Listed below are lattice parameter a and isotopically pure lattice thermal conductivity at 300 K of 10 crystals of space group P3m1 that contain arsenic. Every value was calculated with r2SCAN using VASP.

| crystal | a (Å) | lattice thermal conductivity at 300 K, single isotopes (W/(m K)) |
|---|---|---|
| BaMg2AsP | 4.42 | 5.6 |
| CaMg2AsP | 4.29 | 6.3 |
| SrMg2AsP | 4.35 | 6.8 |
| Ga2InSbAs2 | 4.21 | 11.3 |
| In2SbAs | 4.47 | 12.0 |
| Al3Ga3Sb5As | 4.28 | 24.7 |
| AlGa2SbAs2 | 4.12 | 26.8 |
| Al2GaSbAs2 | 4.13 | 29.9 |
| Al3Ga3AsP5 | 3.88 | 49.2 |
| GaB2SbAs2 | 3.71 | 52.6 |

- The isotopically pure lattice thermal conductivity at 300 K is highest for GaB2SbAs2 (52.6 W/(m K)) and lowest for BaMg2AsP (5.6 W/(m K)).
- The isotopically pure lattice thermal conductivity at 300 K and the lattice parameter a tend to move in opposite directions: a crystal whose isotopically pure lattice thermal conductivity at 300 K is higher usually has a smaller lattice parameter a.
- Compare In2SbAs with CaMg2AsP: In2SbAs has the higher isotopically pure lattice thermal conductivity at 300 K, 12.0 W/(m K) against 6.3 W/(m K), and still its lattice parameter a (4.47 Å) is larger than that of CaMg2AsP (4.29 Å).
- In the series CaMg2AsP 6.3 W/(m K), SrMg2AsP 6.8 W/(m K), BaMg2AsP 5.6 W/(m K), one element is replaced by the next one down its group each time, and the isotopically pure lattice thermal conductivity at 300 K does not change in one direction throughout.
- For the 6 crystals that contain gallium, the mean isotopically pure lattice thermal conductivity at 300 K comes to 32.4 W/(m K). The other crystals give a mean of 7.7 W/(m K).